## Comparing density and mean nearest-neighbour distance across crystals of three elements

Here, 20 crystals of three elements are listed with their density and mean nearest-neighbour distance. Each value was computed with PET-OMAD-S in UPET 0.3.1.

<table>
<tr><th>crystal</th><th>density (g/cm³)</th><th>mean nearest-neighbour distance (Å)</th></tr>
<tr><td>MgZrN2 (R-3m)</td><td>5.271</td><td>2.23</td></tr>
<tr><td>Ga4Sb3P (Cm)</td><td>5.351</td><td>2.51</td></tr>
<tr><td>YAlPd (P-62m)</td><td>6.352</td><td>2.75</td></tr>
<tr><td>GaIn3Pt2 (P-4m2)</td><td>10.806</td><td>2.70</td></tr>
<tr><td>CoPtSi2 (P2_1)</td><td>10.391</td><td>2.37</td></tr>
<tr><td>ZrTaC2 (P-3m1)</td><td>10.465</td><td>2.26</td></tr>
<tr><td>NbInN2 (P4/mmm)</td><td>8.413</td><td>2.23</td></tr>
<tr><td>In4Bi3Sb (P-43m)</td><td>6.765</td><td>2.87</td></tr>
<tr><td>Ti2CdSi (P4/mmm)</td><td>6.155</td><td>2.81</td></tr>
<tr><td>TiTa2C3 (P-3m1)</td><td>11.634</td><td>2.19</td></tr>
<tr><td>WMoO5 (Amm2)</td><td>6.512</td><td>1.90</td></tr>
<tr><td>Li4AsI (I4/mmm)</td><td>2.899</td><td>2.80</td></tr>
<tr><td>CuSnO2 (P4/nmm)</td><td>5.613</td><td>2.08</td></tr>
<tr><td>GaCuS2 (R-3m)</td><td>4.326</td><td>2.19</td></tr>
<tr><td>GeSnSe2 (Pm)</td><td>5.877</td><td>2.70</td></tr>
<tr><td>Nb2SbC (P6_3/mmc)</td><td>8.520</td><td>2.38</td></tr>
<tr><td>Ta2CN (Cmc2_1)</td><td>14.717</td><td>2.22</td></tr>
<tr><td>HfSi2C3 (Imm2)</td><td>6.209</td><td>1.84</td></tr>
<tr><td>Ga2HgS4 (Ama2)</td><td>4.969</td><td>2.31</td></tr>
<tr><td>Y2Ti2O7 (Fd-3m)</td><td>5.055</td><td>2.01</td></tr>
</table>

The density does not show a clear connection to the mean nearest-neighbour distance here. The largest mean nearest-neighbour distance in the table belongs to In4Bi3Sb (2.87 Å). The smallest mean nearest-neighbour distance belongs to HfSi2C3 (1.84 Å). Ti2CdSi has a density of 6.155 g/cm³, and HfSi2C3 has 6.209 g/cm³. These are nearly the same. Their values of mean nearest-neighbour distance, 2.81 Å and 1.84 Å, are clearly different.